Here we have 11 crystals that contain silicon, and the table gives their band gaps as we calculate them with evGW0@r2SCAN in VASP. The structures we start from come out of an earlier relaxation with r2SCAN, not with the method used here. The formula alone fixes the mean atomic mass, so that column needs no calculation.

| crystal | structure | band gap (eV) | mean atomic mass (u) |
|---|---|---|---|
| SiSn | zinc blende | 1.070 | 73 |
| Cu2HgSiS4 | I-42m | 1.218 | 61 |
| Si4Sn | C2/m | 0.665 | 46 |
| Mg8SiGe3 | Pm-3m | 0.480 | 37 |
| Mg8Si3Ge | Pm-3m | 0.479 | 29 |
| Mg2Si | antifluorite | 0.583 | 26 |
| TiSi2C3 | P3m1 | 1.817 | 23 |
| Si2PN3 | P2_1 | 3.099 | 22 |
| SiC | P4_2/mnm | 3.102 | 20 |
| SiC | P6_3mc | 3.311 | 20 |
| SiO2 | C222_1 | 9.334 | 20 |

When the mean atomic mass goes up, the band gap mostly goes down. Not every pair follows it. SiSn has a mean atomic mass of 73 u and Mg8Si3Ge one of 29 u, but the band gap of SiSn is 1.070 eV, which is larger than the 0.479 eV of Mg8Si3Ge.